Calculations with HSE06 in Quantum ESPRESSO have now been completed for 11 crystals that contain zirconium, and the table presents the resulting minimum direct gaps. All calculations start from structures that had previously been relaxed with PBEsol. Unlike the other columns, the mean atomic mass was not calculated but derived from the formula.

```
crystal    structure  mean atomic mass (u)  minimum direct gap (eV)
La4Zr3O12        R-3                    54                    5.477
ZrPCl          P-4m2                    53                    1.596
Ba2ZrTiO6       Amm2                    51                    4.668
Zr2SN2      P6_3/mmc                    49                    2.649
KCaZrTaO6      F-43m                    45                    4.266
Zr2HfTiO8       C222                    45                    4.554
ZrO2        I4_1/amd                    41                    5.773
ZrO2            Pnma                    41                    5.980
Sr2ZrTiO6       I4/m                    41                    4.285
KCaZrNbO6      F-43m                    36                    3.815
ZrSiC2        P6_3mc                    36                    1.569
```

The data do not show any evident connection between the mean atomic mass and the minimum direct gap. The minimum direct gap ranges from 1.569 eV for ZrSiC2 to 5.980 eV for ZrO2 (Pnma).

Calculations of this type do not indicate whether each of these crystals can be synthesised. Some are known only on paper.